### Density of states near the Fermi level and maximum atomic spin moment computed for crystals that contain oxygen

Quantum ESPRESSO was used to calculate the density of states near the Fermi level and maximum atomic spin moment of 15 crystals that contain oxygen with revPBE, and the results were entered in the table. The crystal structures had been relaxed beforehand with PBEsol.

| crystal | structure | DOS within 0.2 eV of the Fermi level (states/eV per atom) | max. spin moment of an atom (μB) |
|---|---|---|---|
| Sr2MnAlO6 | P4/mmm | 0.552 | 1.9 |
| Sr2CrAgO4 | P4/mmm | 0.239 | 2.8 |
| VO2 | rutile | 0.479 | 0.8 |
| BiFeO3 | R3m | 0.523 | 2.7 |
| CaCoO3 | cubic perovskite | 0.656 | 1.8 |
| Sr2MnFeO6 | P4/mmm | 0.207 | 2.7 |
| In2CuSnO6 | P-6m2 | 0.225 | 0.5 |
| Fe2O3 | R-3c | 0.794 | 0.9 |
| NiCuSn2O6 | R3 | 0.421 | 1.6 |
| Sr2MnNiO6 | P4/mmm | 0.732 | 2.1 |
| Sr2CrCuO4 | P4/mmm | 0.318 | 2.6 |
| BaSrRu2O6 | P4/mmm | 0.455 | 1.0 |
| CdFeO2 | P4/mmm | 0.512 | 2.7 |
| Ba2CaOsO6 | Fm-3m | 0.461 | 0.8 |
| Sr2VMnO6 | P4/mmm | 0.209 | 2.5 |

Fe2O3 showed the highest density of states near the Fermi level in the table (0.794 states/eV per atom), while the lowest density of states near the Fermi level, 0.207 states/eV per atom, was found for Sr2MnFeO6. Sorting the crystals by density of states near the Fermi level left their values of maximum atomic spin moment without any clear pattern. The 3 crystals that contain copper had a mean density of states near the Fermi level of 0.321 states/eV per atom, the others a mean of 0.485 states/eV per atom.